### Calculated density of states near the Fermi level and work function of films that contain boron

For 6 films that contain boron, the table gives the density of states near the Fermi level and work function as calculated with r2SCAN+SOC in the unnamed code. Before these calculations, the structures were relaxed with r2SCAN.

| crystal | crystal structure | film | DOS within 0.2 eV of the Fermi level (states/eV per atom) | work function (eV) |
|---|---|---|---|---|
| ThWB4(010) | Cmmm | 9.6 Å | 0.3 | 3.1 |
| ThRu2B2(001) | Fddd | 10.0 Å | 0.3 | 3.2 |
| ThReB4(010) | Cmmm | 4.8 Å | 0.7 | 3.3 |
| LaBC(100) | I4mm | 6.0 Å | 0.3 | 3.4 |
| HfB2(10-11) | P6/mmm | 19.2 Å | 0.1 | 4.3 |
| MoB2(11-20) | P6/mmm | 10.6 Å | 0.5 | 5.3 |

Highest value of work function: MoB2(11-20), 5.3 eV. Lowest value: ThWB4(010), 3.1 eV. Sorting by the density of states near the Fermi level does not give any clear pattern in the work function.